For 11 crystals that contain fluorine, the table lists minimum direct gaps. These are calculated values, obtained with HSE06 in VASP 6.6.1. The crystal structures themselves come from an earlier relaxation with PBE. Unlike the other values, the mean atomic mass does not depend on the calculations, only on the formula.

```
crystal                   minimum direct gap (eV)  mean atomic mass (u)
Tl2SiF6 (Fm-3m)                              6.33                  61.2
Cs2GaTlF6 (Fm-3m)                            6.42                  65.4
CaF2 (Pnma)                                  9.60                  26.0
KCdF3 (cubic perovskite)                     6.69                  41.7
Ca2NF (P-3m1)                                2.55                  28.3
MgF2 (P4_2/mnm)                              9.09                  20.8
PtF4 (Fdd2)                                  3.25                  54.2
La2SbClF2 (P4mm)                             0.69                  78.8
Li2SnF6 (P-31m)                              7.37                  27.4
PbClF (P6_3/mmc)                             4.63                  87.2
AlF3 (ReO3 type)                            10.44                  21.0
```

AlF3 has the largest minimum direct gap in the table, at 10.44 eV, and La2SbClF2 the smallest, at 0.69 eV. There is a general tendency for the minimum direct gap to be smaller where the mean atomic mass is higher. Cs2GaTlF6 has a higher mean atomic mass than Ca2NF (65.4 u against 28.3 u), but its minimum direct gap, 6.42 eV, is larger than that of Ca2NF, 2.55 eV.